The following table holds calculated values of the band gaps for 10 crystals of two elements. The calculations were done with TASK in VASP. The crystal structures had been relaxed with r2SCAN before these calculations were made. The mean atomic mass is not a result of the calculations but follows directly from the formula.

```
crystal   structure  band gap (eV)  mean atomic mass (u)
CaF2       fluorite          10.52                  26.0
CN             Pnnm           4.21                  13.0
SeO2     P2_12_12_1           4.17                  37.0
V2O5           Pmmn           2.55                  26.0
SnS2          Fd-3m           2.05                  60.9
BP             R-3m           1.08                  20.9
VO2            Pbcn           0.00                  27.6
Mo3Ge      P6_3/mmc           0.00                  90.1
Ru3Ge      P6_3/mmc           0.00                  94.0
Al2Os          Pnma           0.00                  81.4
```

The mean atomic mass and the band gap broadly run in opposite directions: the crystals with a higher mean atomic mass mostly have a smaller band gap. Against this tendency, SeO2 has a higher mean atomic mass than BP (37.0 u against 20.9 u) and still a larger band gap (4.17 eV against 1.08 eV). Likewise, SnS2 does not follow the tendency when set beside VO2. At 60.9 u, its mean atomic mass is higher than the 27.6 u of VO2, while its band gap (2.05 eV) is larger than that of VO2 (0.00 eV).